# Point defects in crystals that contain titanium: maximum gap near the Fermi level and defect formation energy

For 13 point defects in crystals that contain titanium, the maximum gap near the Fermi level and defect formation energy were calculated with PBEsol. The calculations were run in VASP, and the results are collected in the table.

```
crystal        crystal structure                                                                      defect  max. gap near the Fermi level (eV)  defect formation energy (eV)
TiSiC2                      P3m1                  Si-on-C antisite (next to 3 Si and 1 Ti), cell of 36 atoms                                0.42                           1.7
Ca2Ti2MnO8                  C2/m                                  O vacancy (next to 2 Ti), cell of 25 atoms                                1.24                           5.7
NaTi2BiO6                   P4mm                                           Bi interstitial, cell of 31 atoms                                1.34                           4.7
PbTiO3                      P4mm  Pb-on-Ti antisite, +2% biaxial strain in the (001) plane, cell of 40 atoms                                1.80                           7.5
TiSi3O8                     C2/m                                            O interstitial, cell of 37 atoms                                2.05                           3.1
Ti3Ag2P6TeO24                 R3                                           Ti interstitial, cell of 37 atoms                                2.10                           0.2
ZrTi2Pb3O9                    Pm                           Zr-on-Ti antisite (5-fold site), cell of 30 atoms                                2.22                          −0.6
SrTiO3          cubic perovskite                                                Ti vacancy, cell of 34 atoms                                2.31                          15.4
Zr3TiO8                     Immm                           Ti-on-Zr antisite (site 1 of 2), cell of 36 atoms                                2.50                           1.1
HfTiO4                  P2_12_12                         O vacancy (next to 1 Hf and 2 Ti), cell of 23 atoms                                2.62                           6.1
ZrTi3O8                       Pm                                   O vacancy (site 3 of 8), cell of 23 atoms                                2.69                           6.3
Sr2HfTiO6                   I4/m                                                Sr vacancy, cell of 39 atoms                                2.82                           8.8
ZrHf2TiO8                     Pm                           Ti-on-Hf antisite (site 2 of 2), cell of 24 atoms                                2.86                           1.6
```

The maximum gap near the Fermi level of the Ti-on-Hf antisite in ZrHf2TiO8, 2.86 eV, is the largest value in the table. At the other end, 0.42 eV is obtained for the Si-on-C antisite in TiSiC2. Between defect formation energy and maximum gap near the Fermi level, no clear connection can be made out for these crystals. The mean maximum gap near the Fermi level is 2.77 eV for the 3 crystals that contain hafnium and 1.87 eV for all others.